Values of maximum atomic spin moment and maximum gap near the Fermi level for mercury-doped crystals

Calculations with PBE, performed in CP2K 2026.2, provide the maximum atomic spin moment and maximum gap near the Fermi level of the 7 mercury-doped crystals shown below. The geometries come from an earlier relaxation with PBEsol.

\begin{tabular}{lrrrr}
\hline
crystal & crystal structure & defect & max. spin moment of an atom (μB) & max. gap near the Fermi level (eV) \\
\hline
ScAlGaN3 & I4mm & Hg-doped, −2\% biaxial strain in the (001) plane, cell of 30 atoms & 0.167 & 0.7 \\
Li7NbO6 & R3 & Hg-doped, cell of 28 atoms & 0.479 & 1.8 \\
AlBiO3 & R3c & Hg-doped, cell of 40 atoms & 0.209 & 2.1 \\
Al2GaN3 & P3m1 & Hg-doped, cell of 48 atoms & 0.304 & 2.2 \\
AlGaO3 & R-3 & Hg-doped, cell of 40 atoms & 0.136 & 2.8 \\
CsAlO2 & I4\_1/amd & Hg-doped, −1\% biaxial strain in the (001) plane, cell of 32 atoms & 0.162 & 2.9 \\
Tl2SiF6 & Fm-3m & Hg-doped, cell of 36 atoms & 0.851 & 3.2 \\
\hline
\end{tabular}

For the crystals listed, the maximum gap near the Fermi level varies without any clear dependence on the maximum atomic spin moment. Taken as a group, the 3 crystals that contain gallium average 0.202 μB in maximum atomic spin moment. The others average 0.425 μB.